### Electron affinity, band gap and ionisation energy of films with (110) faces

Using GPAW at the HSE06@PBE level, the electron affinity, band gap and ionisation energy were computed for 12 films with (110) faces, and the table below reports them. A prior relaxation with PBEsol provided the crystal structures on which these calculations are based.

<table>
<tr><th>crystal</th><th>crystal structure</th><th>film</th><th>electron affinity (eV)</th><th>band gap (eV)</th><th>ionisation energy (eV)</th></tr>
<tr><td>Ga3AsP2(110)</td><td>Cmc2_1</td><td>3.8 Å</td><td>3.268</td><td>2.882</td><td>6.1</td></tr>
<tr><td>ZnSnSbAs(110)</td><td>–</td><td>9 Å, As at the surface</td><td>4.263</td><td>0.723</td><td>5.0</td></tr>
<tr><td>RbH(110)</td><td>rock salt</td><td>12.6 Å</td><td>0.757</td><td>3.127</td><td>3.9</td></tr>
<tr><td>SnS(110)</td><td>Pnma</td><td>9.4 Å</td><td>4.176</td><td>1.116</td><td>5.3</td></tr>
<tr><td>CdTe(110)</td><td>zinc blende</td><td>18.4 Å</td><td>3.778</td><td>1.839</td><td>5.6</td></tr>
<tr><td>GaAs(110)</td><td>zinc blende</td><td>12.1 Å</td><td>3.765</td><td>1.497</td><td>5.3</td></tr>
<tr><td>LiCl(110)</td><td>rock salt</td><td>12.6 Å</td><td>1.280</td><td>6.373</td><td>7.7</td></tr>
<tr><td>SnSiO4(110)</td><td>C222_1</td><td>15.3 Å</td><td>5.314</td><td>4.338</td><td>9.7</td></tr>
<tr><td>NaBr(110)</td><td>rock salt</td><td>12.5 Å</td><td>2.029</td><td>4.804</td><td>6.8</td></tr>
<tr><td>RbK2Cl3(110)</td><td>I4/mmm</td><td>12.7 Å</td><td>0.976</td><td>6.178</td><td>7.2</td></tr>
<tr><td>HfSiO4(110)</td><td>F-43m</td><td>8.7 Å</td><td>4.648</td><td>2.516</td><td>7.2</td></tr>
<tr><td>ZrO2(110)</td><td>I4_1/amd</td><td>5.7 Å</td><td>2.125</td><td>5.798</td><td>7.9</td></tr>
</table>

The two properties tend to move together: where the band gap is larger, the ionisation energy is usually higher too. Not every pair fits the tendency. The band gap of RbH(110) (3.127 eV) is larger than that of CdTe(110) (1.839 eV), but the ionisation energy of RbH(110), 3.9 eV, is lower than the 5.6 eV found for CdTe(110).